# Outward shift of the neighbours, maximum shift of a host atom and defect formation energy for a set of point defects in crystals that contain zirconium

PET-OMAD-S calculations performed in UPET provide the outward shift of the neighbours, maximum shift of a host atom and defect formation energy of the 8 point defects in crystals that contain zirconium collected here.

```
crystal     crystal structure                                                       defect  mean outward shift of neighbours (Å)  max. shift of a host atom (Å)  defect formation energy (eV)
ZrN                 NiAs type                                  N vacancy, cell of 35 atoms                                 0.051                          0.058                          -0.6
ZrTa2C3                  Pmmm                    C vacancy (site 4 of 4), cell of 23 atoms                                 0.090                          0.126                           0.7
Zr2HfAlC4                Pmmm                          Zr-on-Hf antisite, cell of 32 atoms                                 0.015                          0.017                           0.2
ZrTi2Pb3O9                 Pm                   Pb vacancy (6-fold site), cell of 29 atoms                                 0.248                          0.689                           3.9
Zr                     P6/mmm                  Zr vacancy (14-fold site), cell of 35 atoms                                 0.011                          0.025                           2.6
Zr3Cu4Si2               P-62m                                 Si vacancy, cell of 26 atoms                                 0.061                          0.061                           3.3
ZrTa5C6                 P-3m1                    C vacancy (site 3 of 3), cell of 35 atoms                                 0.094                          0.100                           0.4
ZrSnTe4                     –  Te vacancy (next to 2 Sn and 1 Zr), sheet, cell of 35 atoms                                 0.331                          0.476                           0.5
```

A larger maximum shift of a host atom is, for most entries, accompanied by a larger outward shift of the neighbours. The C vacancy in ZrTa2C3 and the C vacancy in ZrTa5C6 run counter to this tendency. With 0.126 Å, the C vacancy in ZrTa2C3 has a larger maximum shift of a host atom than the C vacancy in ZrTa5C6 with 0.100 Å, but a smaller outward shift of the neighbours: 0.090 Å compared with 0.094 Å. The maximum shift of a host atom ranges from 0.017 Å for the Zr-on-Hf antisite in Zr2HfAlC4 to 0.689 Å for the Pb vacancy in ZrTi2Pb3O9. Only neutral defects are treated, and their energies assume that atoms are exchanged with the pure elements.